# Crystals of four elements compared by band gaps

For 9 crystals of four elements, band gaps were calculated with PBE, using Quantum ESPRESSO. The results are collected below. Mean atomic masses are taken from the formulas, not from the calculations.

```
crystal      structure  mean atomic mass (u)  band gap (eV)
Ti2BiSbO6           Cm                    52          0.000
TaNbWC3          P-62m                    82          0.000
LaGa2BiO6       P4/mmm                    58          2.537
ScZnGaO4           R3m                    35          2.336
ZrAl2PbO6        P-3m1                    45          0.820
Al4GaInN6           R3                    31          2.502
NaLiSc2F8         P2/m                    23          5.974
BaCa3Ti4O12      Im-3m                    32          1.846
Ti2Pb2P3Cl3      P-6m2                    71          0.000
```

A mean band gap of 0.615 eV holds for the 3 crystals that contain titanium. The rest average 2.361 eV. Mean atomic mass and band gap mostly change in opposite directions, with higher mean atomic masses going along with smaller band gaps. The trend does not always hold. LaGa2BiO6 has a higher mean atomic mass than BaCa3Ti4O12 (58 u against 32 u), yet its band gap is larger: 2.537 eV compared with 1.846 eV.